The table below gives the formation energy and mean nearest-neighbour distance of 12 crystals of three elements, calculated with rVV10 in the unnamed plane-wave code.

```json
[
  {"crystal": "Al2Ge2Te5 (P-3m1)", "formation energy (eV/atom)": -0.21, "mean nearest-neighbour distance (Å)": 2.90},
  {"crystal": "SiSeBr2 (C2/m)", "formation energy (eV/atom)": -0.25, "mean nearest-neighbour distance (Å)": 2.38},
  {"crystal": "PdGeS3 (C2/m)", "formation energy (eV/atom)": -0.45, "mean nearest-neighbour distance (Å)": 2.30},
  {"crystal": "TiPbCl6 (Pmma)", "formation energy (eV/atom)": -1.33, "mean nearest-neighbour distance (Å)": 2.62},
  {"crystal": "BSbN2 (C2/m)", "formation energy (eV/atom)": 0.00, "mean nearest-neighbour distance (Å)": 1.63},
  {"crystal": "ScBP2 (P-3m1)", "formation energy (eV/atom)": -0.40, "mean nearest-neighbour distance (Å)": 2.27},
  {"crystal": "TiMoTe4 (P-6m2)", "formation energy (eV/atom)": -0.35, "mean nearest-neighbour distance (Å)": 2.79},
  {"crystal": "GeSnTe2 (Pmn2_1)", "formation energy (eV/atom)": -0.17, "mean nearest-neighbour distance (Å)": 2.91},
  {"crystal": "Sc2GeS4 (R3m)", "formation energy (eV/atom)": -1.54, "mean nearest-neighbour distance (Å)": 2.52},
  {"crystal": "Ag2ICl (Amm2)", "formation energy (eV/atom)": -0.46, "mean nearest-neighbour distance (Å)": 2.92},
  {"crystal": "Zn2In2S5 (R3m)", "formation energy (eV/atom)": -0.72, "mean nearest-neighbour distance (Å)": 2.42},
  {"crystal": "Nb3SeS5 (R3)", "formation energy (eV/atom)": -1.08, "mean nearest-neighbour distance (Å)": 2.51}
]
```

Across these entries, the formation energy and the mean nearest-neighbour distance vary without an evident pattern between them. At 2.92 Å, the mean nearest-neighbour distance of Ag2ICl is the largest in the set. At the other end is BSbN2, with 1.63 Å.